Below are 14 crystals of two elements. Their volumes per atom were calculated with PBE. The program was VASP. The column with the mean atomic mass needs no calculation. The formula determines it.

```
crystal,structure,volume per atom (Å³),mean atomic mass (u)
Hf4O3,I4/mmm,13.25,108.85
Si2O,Ima2,16.95,24.06
Be3Te,P6mm,16.92,38.66
Al4Ir,Im-3m,19.19,60.03
Hf4Si,P6/mmm,32.75,148.41
KOs3,P6_3/mmc,26.95,152.45
Al3P2,R-3m,17.32,28.58
As4S,Pm-3m,22.38,66.35
InSe2,rutile,28.89,90.92
Be2S,P-6m2,13.64,16.69
ZrO2,Pca2_1,11.60,41.07
AlH4,P6/mmm,8.72,6.20
ZrS,P1,18.97,61.64
CuO2,P6/mmm,12.15,31.85
```

Crystals with a larger volume per atom mostly have a higher mean atomic mass as well. Not every pair follows the trend. For Si2O, the volume per atom is 16.95 Å³ and the mean atomic mass is 24.06 u. For ZrO2, they are 11.60 Å³ and 41.07 u. So Si2O has the larger volume per atom but the lower mean atomic mass. The volume per atom ranges from 8.72 Å³ for AlH4 to 32.75 Å³ for Hf4Si. The mean volume per atom is 13.49 Å³ for the 4 crystals that contain oxygen. It is 20.57 Å³ for the others.